# Computed density, maximum zone-centre phonon frequency without LO shift, minimum optical phonon frequency and volume per atom of crystals of space group P-4m2

This entry collects density, maximum zone-centre phonon frequency without LO shift, minimum optical phonon frequency and volume per atom of 10 crystals of space group P-4m2, each obtained with PET-OMAD-S in UPET 0.3.1.

```
crystal     density (g/cm³)  max. phonon at Γ, no LO shift (cm⁻¹)  min. optical phonon at Γ (cm⁻¹)  volume per atom (Å³)
Zr2Al3Tl3              9.01                                   244                            61.52                 20.19
HfAlTlBi2              8.88                                   270                            34.51                 30.96
ZrHfO4                 8.41                                   638                            99.45                 10.98
La2ZnAgSb4             7.73                                   153                            36.54                 25.19
ZnHg3Te4               7.44                                   172                            13.47                 32.87
Zr2Al3In3              6.54                                   259                            91.01                 19.30
LaNbO4                 6.49                                   609                          -178.04                 12.62
ZnCd2HgTe4             6.35                                   177                            22.54                 32.71
Zr2Al3Ga3              5.88                                   305                           108.40                 16.68
AlIn5P6                4.45                                   407                            48.07                 24.49
```

ZnHg3Te4 has the largest volume per atom in the table (32.87 Å³), and ZrHfO4 has the smallest volume per atom (10.98 Å³). As a rule, though not strictly, the volume per atom falls as the maximum zone-centre phonon frequency without LO shift rises in this table. The tendency does not hold for HfAlTlBi2 and Zr2Al3Tl3. With a higher maximum zone-centre phonon frequency without LO shift (270 cm⁻¹ against 244 cm⁻¹), HfAlTlBi2 still has a larger volume per atom (30.96 Å³ against 20.19 Å³). Along Zr2Al3Ga3 16.68 Å³, Zr2Al3In3 19.30 Å³, Zr2Al3Tl3 20.19 Å³, where only one element changes down its group, the volume per atom rises at each step. For the 3 crystals that contain zinc, the mean volume per atom comes to 30.26 Å³, while the other crystals give 19.32 Å³. Phonon frequencies below zero in this table are imaginary frequencies. Their presence means the structure is not stable in this form.